# Table of minimum optical phonon frequency, longitudinal speed of sound and elastic constant C33 for crystals of four elements

This table holds calculated minimum optical phonon frequency, longitudinal speed of sound and elastic constant C33 for 11 crystals of four elements. The method is PET-MAD-S 1.6, the program UPET.

```
crystal            min. optical phonon at Γ (cm⁻¹)  longitudinal speed of sound (km/s)  C33 (GPa)
HfMoCN (R3m)                                128.13                               6.173        413
SrAgSeCl (P4/nmm)                            45.71                               3.578         54
YScAl2N4 (R3m)                              140.36                               8.981        487
NaScW2O8 (I-4)                               87.70                               4.539        145
V2SiAs2S2 (P-6m2)                          -309.30                               5.645        166
ScV2N2Cl (P-6m2)                            133.76                               7.608        469
Ga4SbAs4N (R3m)                              41.48                               4.464        116
Be2AlCuS4 (I-42m)                           118.49                               7.107        136
Cd4TeSeS2 (P3m1)                             17.69                               3.682         79
Hf2TiC2N (P3m1)                             108.68                               6.603        436
ZnCdTeSe (P3m1)                              37.94                               3.574         90
```

The minimum optical phonon frequency ranges from -309.30 cm⁻¹ for V2SiAs2S2 to 140.36 cm⁻¹ for YScAl2N4. In most cases, the crystals with the higher longitudinal speed of sound also have the higher minimum optical phonon frequency. Exceptions exist. For V2SiAs2S2, the longitudinal speed of sound is 5.645 km/s and the minimum optical phonon frequency -309.30 cm⁻¹, for SrAgSeCl they are 3.578 km/s and 45.71 cm⁻¹, so the longitudinal speed of sound of V2SiAs2S2 is higher while its minimum optical phonon frequency is lower. The mean minimum optical phonon frequency is -57.71 cm⁻¹ among the 3 crystals that contain sulfur and 90.47 cm⁻¹ among the rest.

Imaginary frequencies appear in the table with a negative sign. Each one means that the structure, as given, is not stable.